# Results for films that contain titanium: work function and density of states near the Fermi level

Using GPAW, the work function and density of states near the Fermi level of 7 films that contain titanium were calculated with PBEsol. The results are tabulated below. Structural relaxation had been carried out separately, with LDA, prior to these calculations.

```
crystal            crystal structure                     film  work function (eV)  DOS within 0.2 eV of the Fermi level (states/eV per atom)
TiFe2Co3(110)                      –  12 Å, Ti at the surface               4.398                                                       0.92
Ti3Ir3S2O10(100)                   –   10 Å, S at the surface               6.191                                                       0.59
TiRu(110)                  CsCl type                   12.8 Å               4.529                                                       0.61
TiVSi4(010)                     Amm2                    6.9 Å               4.577                                                       0.50
Ti3Ir3Se2O10(100)                  –  10 Å, Se at the surface               5.761                                                       0.60
TiIrO4(100)                        –   10 Å, O at the surface               5.926                                                       0.58
TiSiGe(010)                     Fdd2                    8.6 Å               3.897                                                       0.89
```

The density of states near the Fermi level is highest for TiFe2Co3(110) and lowest for TiVSi4(010), with values of 0.92 states/eV per atom and 0.50 states/eV per atom respectively. Crystals with a higher density of states near the Fermi level mostly have a smaller work function. One exception is given by Ti3Ir3S2O10(100) and TiVSi4(010), with values of density of states near the Fermi level of 0.59 states/eV per atom and 0.50 states/eV per atom and values of work function of 6.191 eV and 4.577 eV. Here the crystal with the higher density of states near the Fermi level, Ti3Ir3S2O10(100), has the larger work function. A mean density of states near the Fermi level of 0.59 states/eV per atom is found for the 3 crystals that contain oxygen. For the others, the mean is 0.73 states/eV per atom.